For 9 crystals of four elements, the band gaps were calculated with optB88-vdW in CP2K 2026.2, and the results are collected in the table. Structural relaxation was done beforehand with LDA, a different method from that of the calculations themselves. The mean atomic mass requires no calculation beyond the formula, so it is not a computed result.

```
crystal             mean atomic mass (u)  band gap (eV)
Mg2SiGeN4 (P2_1)                   25.67          3.763
GaB2AsN2 (Cm)                      32.38          0.399
Zn2SiGeN4 (P2_1)                   35.94          2.960
NaTi2BiO6 (P4mm)                   42.37          2.372
Zr2HfWF12 (R-3m)                   48.30          0.000
SiGeSn2N4 (Pmc2_1)                 49.27          0.723
NaNbSeS (P-6m2)                    56.73          0.588
ZrHfMoN3 (P3m1)                    67.95          0.000
CsSc3Au2Te6 (C2/m)                118.94          0.000
```

On the whole, the crystals whose band gap is larger are those whose mean atomic mass is lower. The trend does not hold everywhere. Compared with GaB2AsN2, NaTi2BiO6 has a larger band gap (2.372 eV against 0.399 eV), but its mean atomic mass is higher (42.37 u against 32.38 u). NaNbSeS and Zr2HfWF12 also go against the trend. NaNbSeS has the larger band gap of the two, 0.588 eV against 0.000 eV, and still its mean atomic mass is higher, with 56.73 u for NaNbSeS and 48.30 u for Zr2HfWF12. On average, the band gap is 2.482 eV for the 3 crystals that contain germanium and 0.560 eV for the rest.